## Band gap and Young's modulus computed for a set of crystals that contain iodine

We ran LDA calculations in SIESTA on 10 crystals that contain iodine and collected their band gap and Young's modulus in the table below. Expect band gaps from LDA to be smaller than measured ones in most cases.

```
crystal	band gap (eV)	Young's modulus (GPa)
Li6IBrCl4 (Cmmm)	5.18	58
Li3ICl2 (I4/mmm)	4.55	52
Li4I3Cl (P3m1)	4.23	13
MgI2 (R-3m)	2.99	31
Na4H3I (Pm-3m)	2.76	34
MgScS2I (I-4m2)	1.89	30
Be2PI (P3m1)	1.36	69
CuAgI2 (P3m1)	1.34	22
Cu4ICl3 (P-43m)	1.01	31
Zn2PI (P3m1)	0.89	45
```

Plotting the Young's modulus against the band gap for this set gives no clear pattern.